## Calculated density and volume per atom for crystals of space group Pnnm

This brief covers 13 crystals of space group Pnnm. Their density and volume per atom were calculated with SevenNet-0, run in SevenNet. Mean atomic masses are given for reference and follow from the formulae.

```
crystal    density (g/cm³)  volume per atom (Å³)  mean atomic mass (u)
AlH3                   1.3                  9.80                     8
MgCl2                  2.3                 22.59                    32
CaI2                   3.8                 42.93                    98
FeS2                   4.9                 13.56                    40
FeP2                   5.1                 12.71                    39
Ca3In2Bi4              6.6                 32.99                   132
FeSe2                  7.1                 16.70                    71
FeAs2                  7.4                 15.34                    69
Nb2CN                  7.9                 11.19                    53
FeTe2                  8.1                 21.29                   104
MoSb2                  8.1                 23.17                   113
NiCuSn2                8.1                 18.37                    90
CuAuSn2                9.6                 21.51                   124
```

Values of density range from 1.3 g/cm³ for AlH3 to 9.6 g/cm³ for CuAuSn2. On the whole, the mean atomic mass rises with the density. Compare NiCuSn2 with Ca3In2Bi4: the density is 8.1 g/cm³ against 6.6 g/cm³, so higher for NiCuSn2, while the mean atomic mass of NiCuSn2 is lower, 90 u against 132 u. The larger volume per atom of Ca3In2Bi4 (32.99 Å³, against 18.37 Å³ for NiCuSn2) fully accounts for its lower density, even though its atoms are heavier. Density is simply mean atomic mass over volume per atom. The density climbs steadily down the group: FeS2 4.9 g/cm³, FeSe2 7.1 g/cm³, FeTe2 8.1 g/cm³.